Mean nearest-neighbour distance and surface energy for a set of films with (001) faces that contain platinum

Calculations with MACE-MPA-0, carried out in MACE, yielded the mean nearest-neighbour distance and surface energy of the 9 films with (001) faces that contain platinum shown in the table.

| crystal | crystal structure | film | mean nearest-neighbour distance (Å) | surface energy (J/m²) |
|---|---|---|---|---|
| Cu2Pt(001) | Immm | 11.9 Å | 2.59 | 1.349 |
| Pt4Ir(001) | I4/m | 3.9 Å | 2.63 | 2.001 |
| CoPtSiGe(001) | P2_1 | 5.5 Å | 2.38 | 0.898 |
| CoPt(001) | Pmma | 13.7 Å | 2.60 | 1.772 |
| PtRu2(001) | Immm | 4.1 Å | 2.59 | 2.970 |
| Pd2Pt(001) | I4/mmm | 5.9 Å | 2.78 | 1.606 |
| GaPt(001) | P2_13 | 7.5 Å | 2.56 | 0.901 |
| CePtSi2(001) | Cmcm | 6.4 Å | 2.56 | 1.150 |
| Pt(001) | fcc | 3.9 Å | 2.74 | 1.909 |

Values of surface energy extend from 0.898 J/m², calculated for CoPtSiGe(001), up to 2.970 J/m², calculated for PtRu2(001). Crystals with a higher surface energy tend to have a larger mean nearest-neighbour distance as well. One departure is seen for PtRu2(001), whose surface energy of 2.970 J/m² is higher than the 1.606 J/m² of Pd2Pt(001), while its mean nearest-neighbour distance of 2.59 Å is smaller than the 2.78 Å of Pd2Pt(001).